**Table: defect formation energy, gap between filled and empty levels and maximum shift of a host atom for point defects in crystals that contain zinc**

This table holds the defect formation energy, gap between filled and empty levels and maximum shift of a host atom for 16 point defects in crystals that contain zinc. None of it is measured: the numbers were computed with PBE, using the unnamed code.

| crystal | crystal structure | defect | defect formation energy (eV) | gap between filled and empty levels (eV) | max. shift of a host atom (Å) |
|---|---|---|---|---|---|
| CaZnPI | R3m | P vacancy, cell of 27 atoms | 3.57 | 0.000 | 0.13 |
| Zn2In2CdO6 | R3m | In-on-Cd antisite, cell of 44 atoms | -0.85 | 0.000 | 0.24 |
| Zn7HgSe2S6 | Cm | Zn-on-S antisite (site 5 of 6), cell of 32 atoms | 4.16 | 0.102 | 0.34 |
| MgZnCd2S2O2 | Amm2 | Zn interstitial, cell of 33 atoms | 1.92 | 0.111 | 1.57 |
| Zn3Hg3Te2Se3S | P31m | Hg interstitial, cell of 37 atoms | 1.54 | 0.126 | 0.77 |
| ZnHgS2 | Cm | Hg-on-Zn antisite (site 1 of 3), cell of 36 atoms | 1.37 | 0.409 | 0.20 |
| Mg6ZnS7 | R-3m | S vacancy (site 3 of 4), cell of 41 atoms | 4.14 | 0.500 | 0.08 |
| Zn2TeSe | P3m1 | Se interstitial, cell of 37 atoms | 1.46 | 0.628 | 1.23 |
| Zn3Cd3TeSe3S2 | P31m | Te-on-Se antisite, cell of 36 atoms | 0.42 | 0.903 | 0.16 |
| ZnCdSeS | P3m1 | S vacancy, cell of 35 atoms | 2.74 | 1.130 | 0.94 |
| ZnCd2Se2S | I-4m2 | Se vacancy, cell of 29 atoms | 2.54 | 1.213 | 0.72 |
| MgZn7O8 | Pm | O vacancy (site 3 of 8), cell of 31 atoms | 3.77 | 1.230 | 0.25 |
| MgZnO2 | Cm | O vacancy (site 2 of 8), cell of 31 atoms | 5.26 | 1.311 | 0.29 |
| Mg2ZnCdTe4 | P1 | Mg-on-Zn antisite (site 2 of 2), cell of 32 atoms | -0.92 | 1.482 | 0.11 |
| ZnAlInSe4 | I-4 | Al-on-In antisite, cell of 35 atoms | -0.76 | 1.576 | 0.19 |
| ZnSn2O3 | – | Sn-on-Zn antisite, sheet, cell of 36 atoms | -0.10 | 2.443 | 0.44 |

We see no clear connection between the maximum shift of a host atom and the defect formation energy in these crystals. No crystal in the table has a maximum shift of a host atom above that of the Zn interstitial in MgZnCd2S2O2 (1.57 Å) or below that of the S vacancy in Mg6ZnS7 (0.08 Å). The defects are neutral, and their energies are for atoms exchanged with the pure elements.